This table contains volume per atom, Fermi velocity and density of states near the Fermi level of 12 crystals that contain tellurium, computed at the LDA level with CP2K. The mean atomic mass was obtained from the formula, not from the calculations.

| crystal | structure | volume per atom (Å³) | mean Fermi velocity (×10⁵ m/s) | mean atomic mass (u) | DOS within 0.2 eV of the Fermi level (states/eV per atom) |
|---|---|---|---|---|---|
| MnCoTe | half-Heusler | 15.8 | 4.6 | 80.5 | 0.4 |
| FeTe | P4/nmm | 20.7 | 3.4 | 91.7 | 0.6 |
| Ga2TeS | P4/mmm | 20.9 | 9.2 | 74.8 | 0.3 |
| Cd2TeS | P4/mmm | 23.3 | 5.4 | 96.1 | 0.3 |
| VTe2 | CdI2 type | 23.8 | 3.0 | 102.0 | 0.7 |
| MgHgTeSe | P4/mmm | 24.1 | 7.8 | 107.9 | 0.3 |
| AlCuTe2 | Amm2 | 24.2 | 9.2 | 86.4 | 0.2 |
| CdSnTeSe | P4/mmm | 26.1 | 7.1 | 109.4 | 0.2 |
| AlAgTe2 | Amm2 | 26.1 | 9.5 | 97.5 | 0.2 |
| SnTeSe | P3m1 | 26.5 | 7.2 | 108.4 | 0.5 |
| CdTe | NiAs type | 27.0 | 5.0 | 120.0 | 0.3 |
| CuSbTe2 | P3m1 | 30.4 | 4.2 | 110.1 | 0.5 |

In general, the Fermi velocity is lower where the density of states near the Fermi level is higher. Not all crystals follow this pattern. For Ga2TeS, the density of states near the Fermi level is 0.3 states/eV per atom and thus higher than the 0.2 states/eV per atom of CdSnTeSe, while the Fermi velocity of Ga2TeS (9.2 ×10⁵ m/s) is higher than that of CdSnTeSe (7.1 ×10⁵ m/s).

Densities calculated with LDA are usually slightly too high, since the volumes come out slightly smaller than measured.